## Computed maximum zone-centre phonon frequency without LO shift and shear modulus across crystals of space group C2 that contain oxygen

Below are 10 crystals of space group C2 that contain oxygen with their maximum zone-centre phonon frequency without LO shift and shear modulus, as calculated using the unnamed code with r2SCAN.

```
crystal    max. phonon at Γ, no LO shift (cm⁻¹)  shear modulus (GPa)
Sn2CO6                                  1045.17                17.53
Si2GeSnO8                               1100.70                23.40
Ge2CO6                                  1070.51                44.50
Sn3CO8                                  1200.33                48.14
Si3CO8                                  1197.00                54.73
LaYTa2O8                                 812.61                67.60
ScInSi2O7                               1151.10                72.93
ScGaSi2O7                               1138.45                77.69
LuYTa2O8                                 822.19                78.50
ScAlSi2O7                               1102.96                81.90
```

Shear modulus ranges from 17.53 GPa for Sn2CO6 up to 81.90 GPa for ScAlSi2O7. In this set, knowing the maximum zone-centre phonon frequency without LO shift of a crystal says little about its shear modulus. For the 3 entries that contain tin, the mean shear modulus comes to 29.69 GPa. For the rest it is 68.26 GPa. As a caveat, a calculation of this type cannot confirm that all of these crystals can be made. Some are known only on paper.